Surface energy, mean nearest-neighbour distance, work function and density of states near the Fermi level for a set of films with (010) faces

The table below lists the surface energy, mean nearest-neighbour distance, work function and density of states near the Fermi level of 6 films with (010) faces, all calculated with revPBE in SIESTA 5.4.2.

| crystal | crystal structure | film | surface energy (J/m²) | mean nearest-neighbour distance (Å) | work function (eV) | DOS within 0.2 eV of the Fermi level (states/eV per atom) |
|---|---|---|---|---|---|---|
| TiSi(010) | Cmmm | 10.3 Å | 1.110 | 2.65 | 3.252 | 0.7 |
| Y2AlSi2Sn(010) | C2/m | 8.3 Å | 0.845 | 2.76 | 3.331 | 0.4 |
| TiMo(010) | Cmmm | 13.9 Å | 2.182 | 2.70 | 3.996 | 1.3 |
| Cu2AgSn(010) | P2_1/m | 4.5 Å | 0.814 | 2.71 | 4.163 | 0.6 |
| TiVSi4(010) | Amm2 | 5.2 Å | 1.839 | 2.49 | 4.202 | 0.7 |
| TcO2(010) | P2_1/c | 4.8 Å | 1.280 | 1.90 | 5.212 | 0.5 |

- There is a tendency here: the higher the density of states near the Fermi level, the higher the surface energy. It does not hold for every pair.
- Compare TiSi(010) with TcO2(010). Although TiSi(010) has the higher density of states near the Fermi level of the two (0.7 states/eV per atom and 0.5 states/eV per atom), its surface energy of 1.110 J/m² is lower than the 1.280 J/m² of TcO2(010).
- Splitting the table in two is useful here: the 3 crystals that contain titanium average 1.710 J/m² in surface energy, and the others average 0.980 J/m².